## Crystals that contain oxygen: minimum direct gaps

The table below lists the minimum direct gaps of 13 crystals that contain oxygen, as calculated with r2SCAN+D4 in VASP 6.6.1. Before the calculations, the structures were relaxed with PBEsol. Mean atomic masses are fixed by the chemical formula and therefore require no calculation.

```
crystal	mean atomic mass (u)	minimum direct gap (eV)
BeO (wurtzite)	12.51	8.5
BPO4 (I-4)	17.63	8.2
SiO2 (rutile)	20.03	6.4
SiO2 (fluorite)	20.03	2.7
SiO2 (P4_12_12)	20.03	6.2
Al2O3 (R-3c)	20.39	7.0
Mg2CdO3 (C2/m)	34.84	3.0
Ga2O3 (C2/m)	37.49	3.0
Cd3Te3O10 (P2_1)	55.00	2.6
In2O3 (Ia-3)	55.53	1.6
AlBiO3 (R-3c)	56.79	3.1
Cu3AuO2 (R-3m)	69.93	0.6
BaO (NiAs type)	76.66	2.9
```

As a rule, those crystals whose minimum direct gap is larger have a mean atomic mass that is lower. Not every crystal fits. AlBiO3 has a larger minimum direct gap than SiO2 (fluorite) (3.1 eV against 2.7 eV), but a higher mean atomic mass (56.79 u against 20.03 u). The minimum direct gap is largest for BeO, with 8.5 eV, and smallest for Cu3AuO2, with 0.6 eV.